# Values of mean nearest-neighbour distance, band gap and minimum optical phonon frequency in crystals of space group Cm

Calculations with GFN1-xTB, run in tblite, provide the mean nearest-neighbour distance, band gap and minimum optical phonon frequency of the 6 crystals of space group Cm below.

```
crystal,mean nearest-neighbour distance (Å),band gap (eV),min. optical phonon at Γ (cm⁻¹)
TaWMo2Se8,2.5419,0.000,18
Si9Ge5,2.4417,0.348,70
Si6SnC,2.2072,0.000,44
HfTaSi8C10,1.9408,0.000,87
AlB3As2N2,1.7706,0.525,-60
AlB3P2N2,1.7583,0.838,193
```

The mean band gap is 0.116 eV for the 3 crystals that contain silicon and 0.454 eV for all other entries. The table shows a tendency for the mean nearest-neighbour distance to be smaller when the band gap is larger. Compared with HfTaSi8C10, Si9Ge5 has a larger band gap (0.348 eV against 0.000 eV) and still a mean nearest-neighbour distance that is larger (2.4417 Å against 1.9408 Å).

A negative value in the phonon table marks an imaginary frequency, and an imaginary frequency shows that the structure is not stable in this form.